### Calculated bulk modulus, volume per atom and density of crystals of space group Cm

For 12 crystals of space group Cm I calculated the bulk modulus, volume per atom and density with PBEsol, using the unnamed code, and the following table sets out the results. The mean atomic mass is taken from the formula, so it is not a calculated result like the rest of the table.

| crystal | bulk modulus (GPa) | volume per atom (Å³) | mean atomic mass (u) | density (g/cm³) |
|---|---|---|---|---|
| AlGa2Cd3Sb3Te3 | 46.13 | 31.244 | 104.31 | 5.5 |
| In4SbAs2P | 53.78 | 28.978 | 95.23 | 5.5 |
| Na2Mg2SbP | 22.50 | 27.862 | 41.22 | 2.5 |
| Hg4SeS3 | 56.89 | 26.205 | 122.19 | 7.7 |
| GaIn2As2P | 63.36 | 25.283 | 80.03 | 5.3 |
| GaCd2AgSeS3 | 62.91 | 23.588 | 72.20 | 5.1 |
| CdCu2SnSeS3 | 71.61 | 21.471 | 66.67 | 5.2 |
| Al2GaAsP2 | 80.99 | 21.121 | 43.43 | 3.4 |
| TaNbSb2 | 144.19 | 20.671 | 129.34 | 10.4 |
| AgSi2P3 | 94.90 | 19.100 | 42.83 | 3.7 |
| TaAg3Pt | 171.48 | 16.285 | 139.93 | 14.3 |
| Mg2ZnCd3O6 | 111.53 | 13.860 | 45.60 | 5.5 |

On the whole, crystals with a higher bulk modulus have a smaller volume per atom, though the rule is not strict. I would point to AlGa2Cd3Sb3Te3 and Na2Mg2SbP as a case that goes against this. Although AlGa2Cd3Sb3Te3 has the higher bulk modulus (46.13 GPa, compared with 22.50 GPa), its volume per atom (31.244 Å³) is larger than that of Na2Mg2SbP (27.862 Å³). At one end of the range in volume per atom stands AlGa2Cd3Sb3Te3 with 31.244 Å³, at the other Mg2ZnCd3O6 with 13.860 Å³.